# Table of mean nearest-neighbour distance and density of states near the Fermi level for crystals of three elements

Below are 14 crystals of three elements. For each, the mean nearest-neighbour distance and density of states near the Fermi level were calculated. The calculations used PBE+D3(BJ) in GPAW.

```json
[
  {"crystal": "AlBP2", "structure": "P-3m1", "mean nearest-neighbour distance (Å)": 2.09, "DOS within 0.2 eV of the Fermi level (states/eV per atom)": 0.316},
  {"crystal": "TaBiC2", "structure": "P3m1", "mean nearest-neighbour distance (Å)": 2.19, "DOS within 0.2 eV of the Fermi level (states/eV per atom)": 0.368},
  {"crystal": "NiPtS2", "structure": "R3m", "mean nearest-neighbour distance (Å)": 2.24, "DOS within 0.2 eV of the Fermi level (states/eV per atom)": 0.577},
  {"crystal": "Nb2CS2", "structure": "P-3m1", "mean nearest-neighbour distance (Å)": 2.32, "DOS within 0.2 eV of the Fermi level (states/eV per atom)": 0.273},
  {"crystal": "PdPtS4", "structure": "P2/m", "mean nearest-neighbour distance (Å)": 2.39, "DOS within 0.2 eV of the Fermi level (states/eV per atom)": 0.224},
  {"crystal": "TaIrS4", "structure": "P2/m", "mean nearest-neighbour distance (Å)": 2.40, "DOS within 0.2 eV of the Fermi level (states/eV per atom)": 0.247},
  {"crystal": "VAsCl", "structure": "P3m1", "mean nearest-neighbour distance (Å)": 2.42, "DOS within 0.2 eV of the Fermi level (states/eV per atom)": 0.705},
  {"crystal": "Ti2Se3S", "structure": "P3m1", "mean nearest-neighbour distance (Å)": 2.50, "DOS within 0.2 eV of the Fermi level (states/eV per atom)": 0.288},
  {"crystal": "HfPt2Se6", "structure": "P-3m1", "mean nearest-neighbour distance (Å)": 2.57, "DOS within 0.2 eV of the Fermi level (states/eV per atom)": 0.133},
  {"crystal": "NbSn2Se6", "structure": "C2/m", "mean nearest-neighbour distance (Å)": 2.64, "DOS within 0.2 eV of the Fermi level (states/eV per atom)": 0.263},
  {"crystal": "LiAgGe", "structure": "P6_3/mmc", "mean nearest-neighbour distance (Å)": 2.66, "DOS within 0.2 eV of the Fermi level (states/eV per atom)": 0.294},
  {"crystal": "NbAsI", "structure": "P3m1", "mean nearest-neighbour distance (Å)": 2.68, "DOS within 0.2 eV of the Fermi level (states/eV per atom)": 0.802},
  {"crystal": "SnTeS", "structure": "R3m", "mean nearest-neighbour distance (Å)": 2.83, "DOS within 0.2 eV of the Fermi level (states/eV per atom)": 0.605},
  {"crystal": "SnTeSe", "structure": "P6_3mc", "mean nearest-neighbour distance (Å)": 2.92, "DOS within 0.2 eV of the Fermi level (states/eV per atom)": 0.576}
]
```

The table shows no clear relation between the mean nearest-neighbour distance and the density of states near the Fermi level. With 2.40 Å and 2.42 Å, the mean nearest-neighbour distance of TaIrS4 and VAsCl is nearly the same. The density of states near the Fermi level of TaIrS4 is 0.247 states/eV per atom, that of VAsCl is 0.705 states/eV per atom.